### Surface energy and minimum direct gap of films with (11-20) faces

The table below lists the surface energy and minimum direct gap of 16 films with (11-20) faces. All values were calculated with PBE using GPAW 26.7.0.

| crystal | crystal structure | film | surface energy (J/m²) | minimum direct gap (eV) |
|---|---|---|---|---|
| MgZn2HgO4(11-20) | P3m1 | 5.0 Å | 0.705 | 1.306 |
| AlAgO2(11-20) | R-3m | 8.7 Å | 1.107 | 1.396 |
| CsRbF2(11-20) | R-3m | 4.2 Å | 0.208 | 4.438 |
| NaBiTeSe(11-20) | R3m | 8.7 Å | 0.289 | 1.479 |
| B2PN(11-20) | P3m1 | 4.3 Å | 0.430 | 0.743 |
| RbYS2(11-20) | R-3m | 8.2 Å | 0.542 | 2.509 |
| CdTe(11-20) | wurtzite | 11.6 Å | 0.177 | 1.404 |
| TiSiC2(11-20) | P3m1 | 6.5 Å | 1.861 | 0.794 |
| Ge2SnTeSe2(11-20) | P3m1 | 4.2 Å | 0.155 | 1.182 |
| ScCuTe2(11-20) | P3m1 | 6.3 Å | 0.433 | 0.619 |
| MgSiN2(11-20) | R3m | 9.3 Å | 0.883 | 1.582 |
| LaYO3(11-20) | P3m1 | 7.6 Å | 0.985 | 3.077 |
| GaIn2As3(11-20) | P3m1 | 8.5 Å | 0.438 | 0.882 |
| Li3LaSeC(11-20) | P3m1 | 8.1 Å | 0.484 | 1.149 |
| ZnTe(11-20) | wurtzite | 4.3 Å | 0.173 | 2.695 |
| Ge2SnPb(11-20) | R3m | 4.5 Å | 0.464 | 0.810 |

The surface energy ranges from 0.155 J/m² for Ge2SnTeSe2(11-20) to 1.861 J/m² for TiSiC2(11-20). If we compare the minimum direct gap with the surface energy, no clear pattern appears in this set of crystals. If we take the 5 crystals that contain tellurium, their mean surface energy is 0.245 J/m². For the remaining crystals it is 0.737 J/m².